Below are the maximum atomic spin moment and density of states near the Fermi level of 6 crystals of four elements. The calculations used LDA (VWN) as implemented in FLEUR. These calculations start from structures relaxed with rev-vdW-DF2. No calculation is needed for the mean atomic mass, since the formula determines it.

| crystal | max. spin moment of an atom (μB) | DOS within 0.2 eV of the Fermi level (states/eV per atom) | mean atomic mass (u) |
|---|---|---|---|
| ReMoTeSe3 (P3m1) | 0.00 | 0.578 | 108 |
| Mo2GePbTe6 (R3) | 1.59 | 0.587 | 124 |
| VGe2SbSe5 (P3m1) | 1.90 | 0.372 | 79 |
| VGe2SbTe5 (P3m1) | 1.98 | 0.451 | 106 |
| CrWSb2Cl2 (P-6m2) | 3.52 | 0.884 | 92 |
| Mn2Ge2TeSe3 (Pm) | 4.21 | 0.321 | 77 |

Compared pair by pair, the crystal whose maximum atomic spin moment is larger usually has the lower mean atomic mass. Mo2GePbTe6 and ReMoTeSe3 go against this tendency. Mo2GePbTe6 has the larger maximum atomic spin moment (1.59 μB against 0.00 μB), yet its mean atomic mass is higher: 124 u against 108 u. The maximum atomic spin moment is largest for Mn2Ge2TeSe3, at 4.21 μB, and smallest for ReMoTeSe3, at 0.00 μB.

Keep in mind that such calculations do not show whether a crystal can be made. Some of the crystals listed exist only on paper.